### Computed maximum atomic spin moment, mean nearest-neighbour distance and band gap of selected single layers

This table collects calculated maximum atomic spin moment, mean nearest-neighbour distance and band gap for 11 single layers. The calculations were carried out in VASP with r2SCAN.

```json
[
  {"crystal": "MnF2", "max. spin moment of an atom (μB)": 4.621, "mean nearest-neighbour distance (Å)": 2.1325, "band gap (eV)": 3.085},
  {"crystal": "MnCl2", "max. spin moment of an atom (μB)": 4.538, "mean nearest-neighbour distance (Å)": 2.5411, "band gap (eV)": 2.936},
  {"crystal": "MnBr2", "max. spin moment of an atom (μB)": 4.525, "mean nearest-neighbour distance (Å)": 2.6959, "band gap (eV)": 2.678},
  {"crystal": "MnI2", "max. spin moment of an atom (μB)": 4.491, "mean nearest-neighbour distance (Å)": 2.9170, "band gap (eV)": 2.161},
  {"crystal": "Zn3FeBr8", "max. spin moment of an atom (μB)": 3.581, "mean nearest-neighbour distance (Å)": 2.6208, "band gap (eV)": 0.000},
  {"crystal": "CrI3", "max. spin moment of an atom (μB)": 3.203, "mean nearest-neighbour distance (Å)": 2.7383, "band gap (eV)": 1.457},
  {"crystal": "CrSBr", "max. spin moment of an atom (μB)": 3.063, "mean nearest-neighbour distance (Å)": 2.4312, "band gap (eV)": 0.943},
  {"crystal": "CoCl2", "max. spin moment of an atom (μB)": 2.629, "mean nearest-neighbour distance (Å)": 2.4340, "band gap (eV)": 1.536},
  {"crystal": "CoBr2", "max. spin moment of an atom (μB)": 2.591, "mean nearest-neighbour distance (Å)": 2.5874, "band gap (eV)": 1.513},
  {"crystal": "HfVTe2S2", "max. spin moment of an atom (μB)": 1.539, "mean nearest-neighbour distance (Å)": 2.5649, "band gap (eV)": 0.000},
  {"crystal": "HfVSe2S2", "max. spin moment of an atom (μB)": 1.351, "mean nearest-neighbour distance (Å)": 2.4804, "band gap (eV)": 0.000}
]
```

On the whole, crystals with a larger maximum atomic spin moment also have a larger band gap, although the pattern is not perfect. One exception concerns Zn3FeBr8 and CoBr2. The maximum atomic spin moment is larger for Zn3FeBr8 (3.581 μB) than for CoBr2 (2.591 μB), while the band gap of Zn3FeBr8, at 0.000 eV, is smaller than that of CoBr2, at 1.513 eV. Likewise, CrI3 has a larger maximum atomic spin moment than CoCl2 (3.203 μB and 2.629 μB respectively), but the band gap of CrI3 is smaller, with 1.457 eV against 1.536 eV. The mean maximum atomic spin moment is 4.544 μB for the 4 crystals that contain manganese and 2.565 μB for all the others. Looking at the maximum atomic spin moment, the two ends of the range are MnF2 at 4.621 μB and HfVSe2S2 at 1.351 μB.